**Crystals that contain bismuth, shear modulus and band gap**

This entry collects 6 crystals that contain bismuth. For each one I list the shear modulus and band gap, calculated in VASP 6.6.1 at the r2SCAN+D4 level.

| crystal | structure | shear modulus (GPa) | band gap (eV) |
|---|---|---|---|
| BiSbTe2S | R3m | 14 | 1.023 |
| Bi2Te3 | R-3m | 17 | 0.737 |
| Bi2Se3 | R-3m | 20 | 0.665 |
| BiSe | P-3m1 | 18 | 0.000 |
| LaBi | rock salt | 30 | 0.000 |
| GaBi | zinc blende | 23 | 0.000 |

The shear modulus of LaBi, 30 GPa, is the highest shear modulus here, while that of BiSbTe2S, 14 GPa, is the lowest shear modulus. Where the shear modulus is higher, the band gap is usually smaller. The rule is not strict. I note Bi2Se3 as an exception. Against BiSe, it has the higher shear modulus (20 GPa against 18 GPa), while its band gap is larger (0.665 eV against 0.000 eV).